We consider 20 crystals that contain oxygen. Their formation energy, density, effective electron mass and mean nearest-neighbour distance, given in the table, are results of r2SCAN calculations carried out in the unnamed plane-wave code.

| crystal | structure | formation energy (eV/atom) | density (g/cm³) | electron mass (mₑ) | mean nearest-neighbour distance (Å) |
|---|---|---|---|---|---|
| Sr3PbO4 | Pm-3m | -2.52 | 6.42 | 0.35 | 2.58 |
| KAsO2 | R-3m | -1.04 | 4.25 | 0.37 | 2.34 |
| Ca2MgO3 | P-3m1 | -3.06 | 3.44 | 0.69 | 2.28 |
| Sr2ZrPbO6 | P4/mmm | -2.69 | 6.46 | 0.24 | 2.25 |
| Zr3SiO8 | P4/mmm | -3.06 | 5.78 | 0.34 | 2.14 |
| ScAlBi2O6 | P4/mmm | -2.17 | 8.17 | 0.19 | 2.06 |
| ZrZnO3 | R-3 | -2.78 | 5.83 | 1.98 | 2.04 |
| KTi2AlO6 | P4/mmm | -2.51 | 3.83 | 0.46 | 2.03 |
| LuGaO3 | R3 | -2.80 | 8.18 | 0.35 | 2.01 |
| LaMg2TaO6 | C2/m | -3.09 | 5.74 | 0.62 | 2.01 |
| YAlO3 | R32 | -3.38 | 4.79 | 0.56 | 2.01 |
| BaHfAl2O6 | P4/mmm | -3.13 | 7.42 | 0.58 | 1.99 |
| SrCu4PbO4 | I-4m2 | -1.12 | 6.89 | 0.70 | 1.96 |
| ScGa3O6 | R32 | -2.48 | 5.72 | 0.31 | 1.95 |
| AlInCu2O4 | C2/m | -1.75 | 5.87 | 0.54 | 1.89 |
| LiI3O8 | P-4 | -0.59 | 4.82 | 1.29 | 1.86 |
| Sc2Al4GaInO12 | P-1 | -2.89 | 4.58 | 0.40 | 1.83 |
| ZrHfSiGeO8 | I-4 | -3.09 | 6.83 | 2.35 | 1.78 |
| CaZnSi2O6 | C2/c | -2.87 | 3.85 | 0.42 | 1.73 |
| SiC3O8 | C2 | -1.41 | 3.09 | 3.26 | 1.39 |

No consistent connection between the formation energy and the density can be discerned in these data. With formation energies of -3.06 eV/atom and -3.09 eV/atom, Ca2MgO3 and ZrHfSiGeO8 are almost alike in this respect, yet the density is 3.44 g/cm³ for the one and 6.83 g/cm³ for the other. Among these crystals, LiI3O8 has the highest formation energy and YAlO3 the lowest. Calculations of this kind leave open whether every one of these crystals can be made, and some of them exist only on paper.